# Calculated effective hole mass, effective electron mass and minimum direct gap of crystals that contain hafnium

For 14 crystals that contain hafnium, the effective hole mass, effective electron mass and minimum direct gap were computed with mBJ. The program used was VASP. The table summarises the results. The crystal structures used here had previously been relaxed with PBEsol. The column of mean atomic masses requires no calculation of this kind, since it is determined by the formula alone.

| crystal | structure | hole mass (mₑ) | electron mass (mₑ) | minimum direct gap (eV) | mean atomic mass (u) |
|---|---|---|---|---|---|
| HfSi2Ge4SnO16 | C2/m | 1.797 | 0.378 | 3.9 | 37 |
| HfGe3O8 | C2/m | 1.775 | 0.369 | 3.8 | 44 |
| HfSiGeSnO8 | I-4m2 | 2.857 | 0.491 | 4.6 | 44 |
| Mg2HfSnO6 | P4/mmm | 1.820 | 0.389 | 3.6 | 44 |
| ZrHfSiSnO8 | Pmmm | 2.963 | 0.668 | 3.1 | 45 |
| HfGe2SnO8 | Cmm2 | 2.086 | 0.356 | 3.6 | 48 |
| HfZn2GeO6 | R3 | 3.550 | 0.400 | 5.0 | 48 |
| Hf2SiGeO8 | Cmm2 | 2.422 | 0.779 | 4.7 | 49 |
| HfSiC2 | P6_3mc | 0.630 | 0.404 | 1.8 | 58 |
| Hf2SiPbO8 | I-4m2 | 1.605 | 0.863 | 3.5 | 60 |
| Hf4Zn3SnO12 | Im-3 | 4.445 | 1.095 | 4.8 | 61 |
| Ba3HfSn2O9 | P4/mmm | 2.056 | 0.331 | 3.5 | 65 |
| Sr2HfSnS6 | P-3m1 | 0.712 | 0.433 | 1.6 | 66 |
| HfO2 | rutile | 2.286 | 0.879 | 5.7 | 70 |

When we compare effective hole mass and minimum direct gap, we find that the two tend to rise together: a larger effective hole mass mostly goes with a larger minimum direct gap. The tendency does not hold for every pair. Compare ZrHfSiSnO8 and HfSi2Ge4SnO16: ZrHfSiSnO8 has the larger effective hole mass (2.963 mₑ against 1.797 mₑ), while its minimum direct gap is smaller (3.1 eV against 3.9 eV). The effective hole mass ranges from 0.630 mₑ for HfSiC2 to 4.445 mₑ for Hf4Zn3SnO12.